A comparison of band gaps for crystals that contain sulfur

For this report, the band gaps of 12 crystals that contain sulfur were calculated with PBEsol using FLEUR MaX-R8.1, and the results are collected in the following table. All calculations were done on structures that had previously been relaxed with PBE. It should be said that the mean atomic mass does not come from the calculations but simply from the formula of each crystal.

```
crystal            mean atomic mass (u)  band gap (eV)
Bi4TeSO4 (P4/nmm)                105.96          0.000
Au3Bi2PS6 (P-3m1)                102.68          0.000
HfS (wurtzite)                   105.28          0.000
InAuTeS (R3m)                    117.86          0.000
AgBiS (Pnma)                     116.30          0.000
Zn2SO (P-4m2)                     44.70          0.443
Ba2ZrS4 (I4/mmm)                  70.59          0.554
FeS2 (Pnnm)                       39.99          0.796
NaS (P6_3/mmc)                    27.52          1.122
CdZnS2 (P-4m2)                    60.48          1.228
LaCuSO (P4/nmm)                   62.63          1.601
Li4SO (P4/mmm)                    12.64          2.629
```

The 3 crystals that contain bismuth have a mean band gap of 0.000 eV, compared with 0.930 eV for the rest. In most cases, the crystals with a larger band gap are the ones whose mean atomic mass is lower, so the two properties tend to change in opposite directions. An example that breaks the trend is LaCuSO, whose band gap of 1.601 eV is larger than the 0.796 eV of FeS2, but whose mean atomic mass of 62.63 u is higher than the 39.99 u of FeS2.